We calculated the density and mean nearest-neighbour distance of 14 crystals of three elements with PBEsol, using GPAW, and collected the results in the table below. The mean atomic mass in the table was obtained directly from the formula and not from the calculations.

```
crystal	density (g/cm³)	mean atomic mass (u)	mean nearest-neighbour distance (Å)
Li6In5Cd (P3m1)	5.3	60.7	2.86
In2NiAg (P3m1)	8.9	99.1	2.67
NaCN (Pmmn)	1.7	16.3	1.61
AlCuAg (Imma)	7.2	66.1	2.60
CaIrSi3 (I4mm)	6.1	63.3	2.50
Sr4BiSb (Cmcm)	5.1	113.5	3.37
ScTaO4 (Cmc2_1)	6.4	48.3	1.95
ZrNF (P4_2/mmc)	6.1	41.4	2.23
NaGaTe2 (P4/mmm)	5.6	87.0	3.12
MgPdTe4 (P2_1/c)	6.8	106.9	2.73
Y2CdHg (P4/mmm)	8.2	122.7	3.18
Sn4TeSe3 (Cmmm)	6.4	104.9	2.98
GeSnN2 (I-42d)	6.4	54.8	2.04
Zn3CdSe4 (P3m1)	5.5	78.1	2.46
```

The mean nearest-neighbour distance ranged from 1.61 Å for NaCN to 3.37 Å for Sr4BiSb. A higher mean atomic mass was, as a rule, accompanied by a larger mean nearest-neighbour distance. The tendency did not hold for MgPdTe4 compared with NaGaTe2: with a higher mean atomic mass (106.9 u against 87.0 u), MgPdTe4 had a smaller mean nearest-neighbour distance, 2.73 Å against 3.12 Å.